Calculated work function, density of states near the Fermi level and mean nearest-neighbour distance of films that contain tungsten

Calculations with rev-vdW-DF2 in CP2K give the work function, density of states near the Fermi level and mean nearest-neighbour distance of the 11 films that contain tungsten listed below.

```
crystal	crystal structure	film	work function (eV)	DOS within 0.2 eV of the Fermi level (states/eV per atom)	mean nearest-neighbour distance (Å)
TaNb2Ru4W(010)	–	12 Å, W at the surface	5.02	0.87	2.61
Hf3Nb2W5C5(11-20)	–	8 Å, Nb at the surface	3.95	0.60	2.11
WP2(100)	C2/m	11.2 Å	5.04	0.49	2.42
Nb3Pt2W3Si6Ge4(100)	–	12 Å, Pt at the surface	5.02	0.52	2.65
TaPtWSi2Ge(100)	–	8 Å, Pt at the surface	5.06	0.67	2.64
Zr2Hf3W5C5(11-20)	–	8 Å, Zr at the surface	3.59	0.71	2.11
NbW2(10-10)	CdI2 type	3.9 Å	4.56	1.10	2.50
WMo(010)	Cmmm	4.4 Å	4.68	1.07	2.58
Nb3V2W3Si6Ge4(100)	–	12 Å, V at the surface	4.29	0.66	2.63
HfWC(11-20)	–	8 Å, Hf at the surface	3.74	0.71	2.11
Hf3Ta2W5C5(11-20)	–	8 Å, Ta at the surface	4.11	0.57	2.11
```

In general, the mean nearest-neighbour distance is larger where the work function is larger, though not in every case. The tendency does not hold for WP2(100) and Nb3V2W3Si6Ge4(100). The work function of WP2(100) is larger (5.04 eV against 4.29 eV), but its mean nearest-neighbour distance is smaller (2.42 Å against 2.63 Å). TaPtWSi2Ge(100) has the largest work function in the table, 5.06 eV, and Zr2Hf3W5C5(11-20) has the smallest, at 3.59 eV.